Calculations with HSE03 in the unnamed code gave minimum direct gaps for 12 crystals of three elements. The table collects the results. The crystal structures had been relaxed beforehand with PBEsol. The mean atomic mass is taken from the formula, not from the calculations.

```
crystal                    mean atomic mass (u)  minimum direct gap (eV)
CaSO4 (Pmn2_1)                            22.69                     8.02
LiHO (R3m)                                 7.98                     6.45
Sc2BiF9 (Cmmm)                            39.16                     6.06
CdSO4 (Pmn2_1)                            34.74                     5.29
Mg3ZnO4 (P4/mmm)                          25.29                     5.09
MgGeN2 (R-3m)                             31.24                     3.96
LiRhO2 (R-3m)                             35.46                     3.15
BaTiO3 (cubic perovskite)                 46.64                     3.04
CaPtO3 (Cmcm)                             56.63                     2.95
LuTlSe2 (R-3m)                           134.32                     2.31
Zr4SeO7 (Pmm2)                            46.32                     1.84
ScTlSe2 (R-3m)                           101.82                     1.66
```

Where the mean atomic mass is higher, the minimum direct gap is usually smaller. The tendency fails for Sc2BiF9 and MgGeN2. The mean atomic mass is 39.16 u for Sc2BiF9 and 31.24 u for MgGeN2. The minimum direct gap is 6.06 eV for Sc2BiF9 and 3.96 eV for MgGeN2, so that of Sc2BiF9 is larger. The tendency also fails for CaPtO3 and Zr4SeO7. CaPtO3 has the higher mean atomic mass, with 56.63 u compared with 46.32 u. Its minimum direct gap of 2.95 eV is nonetheless larger than the value of 1.84 eV for Zr4SeO7. The minimum direct gap ranges from 1.66 eV for ScTlSe2 to 8.02 eV for CaSO4.